Density of states near the Fermi level, density and volume per atom computed for a set of crystals that contain selenium

The table below lists the density of states near the Fermi level, density and volume per atom of 16 crystals that contain selenium, all calculated with vdW-DF-C09 in SIESTA.

\begin{tabular}{lrrrr}
\hline
crystal & structure & DOS within 0.2 eV of the Fermi level (states/eV per atom) & density (g/cm³) & volume per atom (Å³) \\
\hline
BiSe & P2\_1/c & 0.377 & 7.924 & 30.2 \\
GaSbTeSe2 & C2/m & 0.298 & 6.041 & 26.2 \\
ZrSnSe4 & P2/m & 0.286 & 5.696 & 25.6 \\
GeBiSbSe4 & R3m & 0.357 & 6.731 & 25.3 \\
AlInTeSe2 & R3m & 0.258 & 5.638 & 25.2 \\
InGeSbSe4 & R3m & 0.372 & 5.974 & 24.8 \\
Sn2SeS3 & P3m1 & 0.398 & 5.113 & 22.3 \\
VWTe2Se2 & P-6m2 & 0.310 & 8.063 & 22.2 \\
Ga2Ge2Se5 & P-3m1 & 0.149 & 5.695 & 22.0 \\
Ga2Se3 & R-3m & 0.188 & 5.759 & 21.7 \\
PtSnSe2S2 & C2/m & 0.071 & 6.889 & 21.5 \\
NbCoSe4 & P-6m2 & 0.781 & 6.641 & 19.5 \\
Nb2SeS3 & P3m1 & 0.900 & 5.133 & 19.5 \\
ReMoSe2S2 & P3m1 & 0.493 & 7.549 & 18.5 \\
NiAsSe & Immm & 0.438 & 6.614 & 17.8 \\
TiSe & NiAs type & 0.621 & 6.161 & 17.1 \\
\hline
\end{tabular}

Plotting the density of states near the Fermi level against the density for this set gives no clear pattern.